I calculated the substitution energy and distance to the site's neighbours for 10 sulfur-doped crystals that contain carbon with SevenNet-l3i5, using SevenNet 0.13.0, and list the results below.

| crystal | crystal structure | defect | substitution energy (eV) | mean distance to neighbours (Å) |
|---|---|---|---|---|
| Ti4C3N | R-3m | S-doped, cell of 32 atoms | 1.59 | 2.309 |
| Ti2CN | R-3m | S-doped, cell of 28 atoms | 1.50 | 2.313 |
| TaNbC2 | P-6m2 | S-doped, cell of 32 atoms | −0.14 | 2.383 |
| HfNbCN | P3m1 | S-doped, cell of 36 atoms | 1.56 | 2.422 |
| Hf4CN2 | I4/mmm | S-doped, cell of 35 atoms | 1.33 | 2.447 |
| Hf3Nb2C5 | R-3m | S-doped, cell of 30 atoms | −0.45 | 2.486 |
| Zr3C2N | P-31m | S-doped, cell of 36 atoms | −1.41 | 2.492 |
| Zr2CN | Pmmm | S-doped, +3% biaxial strain in the (100) plane, cell of 32 atoms | 0.86 | 2.494 |
| Zr4C3N | R-3m | S-doped, cell of 32 atoms | 1.17 | 2.517 |
| ZrTiSeC | R3m | S-doped, cell of 28 atoms | −0.64 | 2.684 |

Where the distance to the site's neighbours is larger, the substitution energy tends to be lower. S-doped Zr4C3N and S-doped Hf3Nb2C5 go against this: S-doped Zr4C3N has the larger distance to the site's neighbours of the two (2.517 Å against 2.486 Å), yet its substitution energy is higher (1.17 eV against −0.45 eV).

I find the largest value of distance to the site's neighbours for S-doped ZrTiSeC, 2.684 Å, and the smallest for S-doped Ti4C3N, 2.309 Å. Mean distance to the site's neighbours: 2.547 Å for the 4 crystals that contain zirconium, 2.393 Å for the rest. Although the distance to the site's neighbours of S-doped Zr3C2N (2.492 Å) is close to that of S-doped Zr2CN (2.494 Å), their values of substitution energy, −1.41 eV and 0.86 eV, are well separated.

Each defect is neutral, and its energy assumes that atoms are exchanged with the pure elements.